For 7 crystals that contain magnesium, the bulk modulus, volume per atom, shear modulus and elastic constant C11 were calculated with PBEsol+SOC, using the unnamed plane-wave code, and the results are collected in the following table.

| crystal | bulk modulus (GPa) | volume per atom (Å³) | shear modulus (GPa) | C11 (GPa) |
|---|---|---|---|---|
| KMgBi (P4/nmm) | 20.4 | 33.161 | 12.7 | 47 |
| MgCuBi (half-Heusler) | 61.6 | 21.299 | 29.5 | 95 |
| Mg3Bi2 (P-3m1) | 37.4 | 27.738 | 13.6 | 55 |
| Mg3As2 (P-3m1) | 56.2 | 20.999 | 25.9 | 101 |
| Mg3Sb2 (P-3m1) | 44.8 | 25.751 | 18.1 | 73 |
| LiMgBi (half-Heusler) | 33.6 | 22.919 | 15.7 | 46 |
| CsMgBi (P4/nmm) | 15.9 | 37.539 | 10.2 | 39 |

If the crystals are compared pairwise, the one with the higher shear modulus mostly has the smaller volume per atom. The trend does not hold for MgCuBi and Mg3As2: although MgCuBi has the higher shear modulus of the two (29.5 GPa against 25.9 GPa), its volume per atom of 21.299 Å³ is larger than the 20.999 Å³ of Mg3As2. At one end of the range lies CsMgBi, whose volume per atom of 37.539 Å³ is the largest in the table. At the other end lies Mg3As2, with 20.999 Å³. Along Mg3As2 20.999 Å³, Mg3Sb2 25.751 Å³, Mg3Bi2 27.738 Å³, where one element moves down its group while the rest is kept fixed, the volume per atom increases steadily.